The table lists the density of states near the Fermi level and Fermi velocity of 9 crystals of space group I4/mmm. All values were calculated with SCAN in VASP 6.6.1. All structures were first relaxed with PBE. The calculations here used those structures.

| crystal | DOS within 0.2 eV of the Fermi level (states/eV per atom) | mean Fermi velocity (×10⁵ m/s) |
|---|---|---|
| MnNi2Pd | 0.932 | 2.7 |
| CoNi2Pd | 1.175 | 2.9 |
| PdIr2 | 1.196 | 4.1 |
| VSi2 | 0.391 | 5.3 |
| RuSi2 | 0.558 | 5.3 |
| HfAl3 | 0.310 | 6.9 |
| Al3Ni | 0.485 | 7.0 |
| TaSi2 | 0.271 | 7.8 |
| Al3Cu | 0.336 | 13.1 |

The density of states near the Fermi level ranges from 0.271 states/eV per atom for TaSi2 to 1.196 states/eV per atom for PdIr2. The Fermi velocity and the density of states near the Fermi level tend to move in opposite directions. A higher Fermi velocity usually goes with a lower density of states near the Fermi level. PdIr2 and MnNi2Pd break the pattern. The Fermi velocity is 4.1 ×10⁵ m/s for PdIr2 and 2.7 ×10⁵ m/s for MnNi2Pd. The density of states near the Fermi level is 1.196 states/eV per atom for PdIr2 and 0.932 states/eV per atom for MnNi2Pd, so that of PdIr2 is higher. We can split the table in two. The 3 crystals that contain palladium average 1.101 states/eV per atom in density of states near the Fermi level. The others average 0.392 states/eV per atom.